**C-axis product of resistivity and mean free path and elastic constant C12 computed for crystals of space group P4/nmm**

This table lists the c-axis product of resistivity and mean free path and elastic constant C12 of 11 crystals of space group P4/nmm, calculated with PBEsol in the unnamed code.

| crystal | c-axis product of resistivity and mean free path (×10⁻¹⁶ Ω m²) | C12 (GPa) |
|---|---|---|
| WSiAs | 13.45 | 163.27 |
| NiIrGe | 9.07 | 203.51 |
| LaGaRu | 25.98 | 67.62 |
| TiS | 41.68 | 102.97 |
| ZrTiGe | 18.04 | 123.56 |
| ScTiSi | 50.39 | 107.11 |
| MoSiGe | 42.49 | 118.33 |
| ScHfAl | 20.90 | 77.13 |
| TiCuMo | 15.13 | 145.55 |
| VSiGe | 16.24 | 154.77 |
| LiAlSi | 122.52 | 44.64 |

Values of the c-axis product of resistivity and mean free path lie between 9.07 ×10⁻¹⁶ Ω m², for NiIrGe, and 122.52 ×10⁻¹⁶ Ω m², for LiAlSi. As a tendency, the c-axis product of resistivity and mean free path is smaller for crystals whose elastic constant C12 is higher. One case that departs from this is ScTiSi, whose elastic constant C12 of 107.11 GPa exceeds the 67.62 GPa of LaGaRu, while its c-axis product of resistivity and mean free path of 50.39 ×10⁻¹⁶ Ω m² is larger than the 25.98 ×10⁻¹⁶ Ω m² of LaGaRu. MoSiGe and ScHfAl also do not follow the tendency. The elastic constant C12 of MoSiGe is 118.33 GPa and that of ScHfAl is 77.13 GPa, so MoSiGe has the higher elastic constant C12. Its c-axis product of resistivity and mean free path, however, is 42.49 ×10⁻¹⁶ Ω m², which is larger than the 20.90 ×10⁻¹⁶ Ω m² of ScHfAl.